### The degree of spin polarisation near the Fermi level, density of states near the Fermi level and net spin moment per atom of crystals that contain vanadium

The table below holds the degree of spin polarisation near the Fermi level, density of states near the Fermi level and net spin moment per atom of 7 crystals that contain vanadium, obtained from vdW-DF2 calculations performed in SIESTA. Prior relaxation of the structures used PBEsol. The column of mean atomic mass is derived from the formula alone.

\begin{tabular}{lrrrrr}
\hline
crystal & structure & degree of spin polarisation (\%) & DOS within 0.2 eV of the Fermi level (states/eV per atom) & mean atomic mass (u) & net moment per atom (μB) \\
\hline
VSi3C4 & P3m1 & 16 & 0.24 & 23 & 0.1 \\
VO2 & rutile & 98 & 0.47 & 28 & 0.3 \\
VO2 & P4\_2/mnm & 98 & 0.48 & 28 & 0.3 \\
KVS2 & R3m & 100 & 1.04 & 39 & 0.5 \\
KVSe2 & R3m & 100 & 1.05 & 62 & 0.5 \\
VW3N4 & P3m1 & 10 & 0.69 & 82 & 0.1 \\
KVTe2 & R3m & 96 & 0.94 & 86 & 0.5 \\
\hline
\end{tabular}

Crystals with a higher degree of spin polarisation near the Fermi level tend to have a larger net spin moment per atom as well. VO2 (rutile) departs from this trend: its degree of spin polarisation near the Fermi level of 98 % exceeds the 96 % of KVTe2, yet its net spin moment per atom of 0.3 μB is smaller than the 0.5 μB of KVTe2. The 3 crystals that contain potassium have a mean degree of spin polarisation near the Fermi level of 99 %, the others one of 56 %.